For 8 crystals that contain scandium, the table gives the elastic constant C44 and maximum zone-centre phonon frequency without LO shift as calculated with PBE. The calculations were run in SIESTA.

```
crystal	C44 (GPa)	max. phonon at Γ, no LO shift (cm⁻¹)
Sc3SnN (Pm-3m)	76.93	465
Sc2Te2Se (P-6m2)	13.73	293
ScN (P6_3/mmc)	131.98	500
ScSb (rock salt)	23.22	206
Sc3GeSn (Pm-3m)	21.00	377
ScInN2 (P-4m2)	59.40	568
Sc3TiN4 (Pm-3m)	173.05	557
Li6ScPb (R-3m)	3.79	364
```

Looking at the elastic constant C44 column, Sc3TiN4 comes out on top with 173.05 GPa and Li6ScPb at the bottom with 3.79 GPa. Across most of the table, the crystals with a higher maximum zone-centre phonon frequency without LO shift are also the ones with a higher elastic constant C44. This does not hold for ScInN2 and ScN. Although ScInN2 has the higher maximum zone-centre phonon frequency without LO shift of the two (568 cm⁻¹ against 500 cm⁻¹), its elastic constant C44 is lower, at 59.40 GPa against 131.98 GPa.